Take 9 crystals that contain copper. Their densities of states near the Fermi level, as listed below, were obtained from PBE+D3 calculations in CP2K. The geometries were fixed in advance. They had been relaxed with PBEsol. Keep in mind that the mean atomic mass is not computed. It is fixed by the formula.

```json
[
  {"crystal": "Sr2Cu3O5 (Immm)", "DOS within 0.2 eV of the Fermi level (states/eV per atom)": 0.39, "mean atomic mass (u)": 44.6},
  {"crystal": "In2CuSnO6 (P-6m2)", "DOS within 0.2 eV of the Fermi level (states/eV per atom)": 0.45, "mean atomic mass (u)": 50.8},
  {"crystal": "InCu3O2 (R-3m)", "DOS within 0.2 eV of the Fermi level (states/eV per atom)": 0.09, "mean atomic mass (u)": 56.2},
  {"crystal": "AlCuAg2 (I-4m2)", "DOS within 0.2 eV of the Fermi level (states/eV per atom)": 0.30, "mean atomic mass (u)": 76.6},
  {"crystal": "InCuAg2 (I-4m2)", "DOS within 0.2 eV of the Fermi level (states/eV per atom)": 0.29, "mean atomic mass (u)": 98.5},
  {"crystal": "CuAg2Sn (I-4m2)", "DOS within 0.2 eV of the Fermi level (states/eV per atom)": 0.25, "mean atomic mass (u)": 99.5},
  {"crystal": "CuAgSn2 (P3m1)", "DOS within 0.2 eV of the Fermi level (states/eV per atom)": 0.43, "mean atomic mass (u)": 102.2},
  {"crystal": "In4CuAg (I422)", "DOS within 0.2 eV of the Fermi level (states/eV per atom)": 0.38, "mean atomic mass (u)": 105.1},
  {"crystal": "LaCuSb2 (P4/nmm)", "DOS within 0.2 eV of the Fermi level (states/eV per atom)": 0.30, "mean atomic mass (u)": 111.5}
]
```

In the table, In2CuSnO6 has the highest density of states near the Fermi level. That value is 0.45 states/eV per atom. At the other end sits InCu3O2, with 0.09 states/eV per atom. Sorting by density of states near the Fermi level does not sort the mean atomic mass. The two look unrelated in this set of crystals.